For 8 point defects in crystals that contain carbon, the table gives the distance to the site's neighbours and density of states near the Fermi level. These are calculated values, obtained with PBEsol in the unnamed plane-wave code.

| crystal | crystal structure | defect | mean distance to neighbours (Å) | DOS within 0.4 eV of the Fermi level (states/eV per atom) |
|---|---|---|---|---|
| Ge7SnC4 | Cm | Sb-doped, cell of 36 atoms | 2.4853 | 0.118 |
| Si2GeSnC2 | P3m1 | P-doped, cell of 36 atoms | 2.3440 | 0.160 |
| MoSi5C6 | Cm | N-doped, cell of 36 atoms | 1.9149 | 0.206 |
| Ti5Al2C3 | R-3m | Ga-doped, cell of 40 atoms | 2.9516 | 0.352 |
| Hf2Ti3C2N3 | R3m | 16.7% Cl | 2.7087 | 0.405 |
| Ni3C | R-3c | Mn-doped, cell of 32 atoms | 1.8733 | 0.612 |
| Ti10Ga6C | P-31m | 5% Ta | 2.6758 | 0.886 |
| AlInFe6C2 | Fm-3m | 8.33% Hf | 2.1107 | 0.981 |

Within this table, the density of states near the Fermi level and the distance to the site's neighbours look unrelated.